**Band gap, density and lattice parameter a of crystals of space group R3m that contain arsenic**

For 9 crystals of space group R3m that contain arsenic, band gap, density and lattice parameter a were calculated with LAK in VASP and are tabulated below. Unlike the other columns, the mean atomic mass is fixed by the formula alone.

\begin{tabular}{lrrrr}
\hline
crystal & band gap (eV) & density (g/cm³) & mean atomic mass (u) & a (Å) \\
\hline
In4As3P & 0.4 & 5.1 & 89.38 & 4.35 \\
ScZnAsSe & 2.1 & 4.1 & 66.06 & 4.21 \\
ZnBiAsSe & 0.5 & 5.7 & 107.06 & 4.11 \\
Al2AsP & 2.1 & 3.0 & 39.96 & 3.97 \\
In2AsP & 0.6 & 4.9 & 83.88 & 4.31 \\
Ga2AsP & 1.6 & 4.5 & 61.34 & 3.99 \\
AlIn6As7 & 0.5 & 5.1 & 88.60 & 4.34 \\
GaAlAs2 & 0.8 & 4.2 & 61.64 & 4.07 \\
AlIn4As2N3 & 0.0 & 5.7 & 67.81 & 3.77 \\
\hline
\end{tabular}

Down the group, the band gap falls at each step: Al2AsP 2.1 eV, Ga2AsP 1.6 eV, In2AsP 0.6 eV. Crystals with a higher density mostly have a smaller band gap. One departure: ZnBiAsSe exceeds In4As3P in density (5.7 g/cm³ against 5.1 g/cm³), while its band gap of 0.5 eV is larger than the 0.4 eV of In4As3P.

Some of these crystals exist only on paper, and calculations of this kind do not show whether all can be made.